Maximum shift of a host atom and outward shift of the neighbours for a set of point defects in crystals that contain selenium

Listed below are the calculated maximum shift of a host atom and outward shift of the neighbours of 15 point defects in crystals that contain selenium. The calculations were done with Stillinger-Weber in LAMMPS.

| crystal | crystal structure | defect | max. shift of a host atom (Å) | mean outward shift of neighbours (Å) |
|---|---|---|---|---|
| ZnHgSe2 | R3m | Hg-on-Zn antisite, cell of 28 atoms | 0.13 | 0.128 |
| Hg8Te2Se3S3 | P3m1 | Hg vacancy (site 8 of 8), cell of 47 atoms | 0.12 | 0.096 |
| ZnCd3SeS3 | P3m1 | Se-on-S antisite (site 2 of 3), cell of 32 atoms | 0.06 | 0.050 |
| ZnCd3Se4 | P-43m | Se vacancy, cell of 31 atoms | 0.10 | 0.001 |
| Cd4HgTe4Se | Imm2 | Hg-on-Cd antisite (next to 4 Te), cell of 30 atoms | 0.01 | -0.005 |
| Cd4SeS3 | P-43m | S-on-Se antisite, cell of 32 atoms | 0.06 | -0.058 |
| Zn5Te2Se2S | R3m | Se-on-Te antisite (site 1 of 2), cell of 30 atoms | 0.16 | -0.132 |
| Zn4CdTe4Se | R3m | Te vacancy (site 2 of 4), cell of 29 atoms | 0.21 | -0.159 |
| Zn6Te5Se | P31m | Zn vacancy (site 3 of 3), cell of 35 atoms | 0.35 | -0.214 |
| Zn6Te3Se2S | Pm | Zn vacancy (site 3 of 6), cell of 23 atoms | 0.36 | -0.219 |
| Zn4Cd2Te3Se3 | P3m1 | Zn vacancy (site 2 of 4), cell of 35 atoms | 0.36 | -0.281 |
| Zn2Cd4Se3S3 | P3m1 | Cd vacancy (site 3 of 4), cell of 35 atoms | 0.43 | -0.294 |
| Cd5SeS4 | R3m | Cd vacancy (site 5 of 5), cell of 29 atoms | 0.44 | -0.324 |
| ZnSe | wurtzite | Zn vacancy, cell of 35 atoms | 0.38 | -0.364 |
| Cd6Se5S | P3m1 | Cd vacancy (site 2 of 6), cell of 35 atoms | 0.53 | -0.514 |

Looking down the table, one sees that the outward shift of the neighbours mostly runs opposite to the maximum shift of a host atom: crystals with a larger maximum shift of a host atom usually have a smaller outward shift of the neighbours. The Hg-on-Zn antisite in ZnHgSe2 is an exception to this trend: its maximum shift of a host atom is larger than that of the Hg-on-Cd antisite in Cd4HgTe4Se (0.13 Å against 0.01 Å), yet its outward shift of the neighbours is larger (0.128 Å against -0.005 Å). Here, too, the tendency does not hold for the Hg vacancy in Hg8Te2Se3S3 compared with the S-on-Se antisite in Cd4SeS3. With 0.12 Å, the Hg vacancy in Hg8Te2Se3S3 has the larger maximum shift of a host atom of the two (against 0.06 Å for the S-on-Se antisite in Cd4SeS3), but its outward shift of the neighbours, 0.096 Å, is larger than that of the S-on-Se antisite in Cd4SeS3, -0.058 Å. The largest outward shift of the neighbours in the table belongs to the Hg-on-Zn antisite in ZnHgSe2, with 0.128 Å, and the smallest outward shift of the neighbours to the Cd vacancy in Cd6Se5S, with -0.514 Å. The mean outward shift of the neighbours is 0.073 Å for the 3 crystals that contain mercury and -0.209 Å for all other entries.